# Computed density and mean nearest-neighbour distance across crystals that contain molybdenum

For this exercise we computed the density and mean nearest-neighbour distance of 15 crystals that contain molybdenum with EAM, using LAMMPS, and collected the results in the following table. The mean atomic mass is included for comparison. It follows from the formula rather than from any calculation.

| crystal | structure | density (g/cm³) | mean nearest-neighbour distance (Å) | mean atomic mass (u) |
|---|---|---|---|---|
| TiCu2Mo | Pmn2_1 | 7.72 | 2.667 | 68 |
| CoNiCuMo | I-4m2 | 9.35 | 2.508 | 69 |
| FeMo2 | Fmmm | 9.52 | 2.588 | 83 |
| Ti2CuMo9 | C2/m | 9.00 | 2.698 | 85 |
| TiMo6 | Fmmm | 9.33 | 2.719 | 89 |
| AgMo | CsCl type | 10.30 | 2.774 | 102 |
| Ta2Co3Mo3 | Amm2 | 11.71 | 2.602 | 103 |
| TaMo5 | P4/mmm | 11.47 | 2.743 | 110 |
| WMo3 | P2/m | 12.43 | 2.729 | 118 |
| WMo | Cmm2 | 14.70 | 2.736 | 140 |
| TaWMo | Amm2 | 15.53 | 2.759 | 154 |
| TaWMo | Fmm2 | 15.55 | 2.747 | 154 |
| W2Mo | P-3m1 | 16.16 | 2.739 | 155 |
| W3Mo | P2_1/m | 16.93 | 2.735 | 162 |
| W3Mo | Cmmm | 16.96 | 2.739 | 162 |

If you plot the density against the mean atomic mass, most points follow a rising trend, so a higher mean atomic mass usually means a higher density. Contrary to this tendency, Ti2CuMo9 has a higher mean atomic mass than CoNiCuMo (85 u against 69 u), while its density is lower (9.00 g/cm³ against 9.35 g/cm³).

Although the atoms of Ti2CuMo9 are heavier, it is the less dense of the two, because they take up more room: 15.73 Å³ per atom against 12.30 Å³ for CoNiCuMo. Since density is the mean atomic mass divided by the volume per atom, this larger volume accounts for the result. The density ranges from 7.72 g/cm³ for TiCu2Mo up to 16.96 g/cm³ for W3Mo (Cmmm).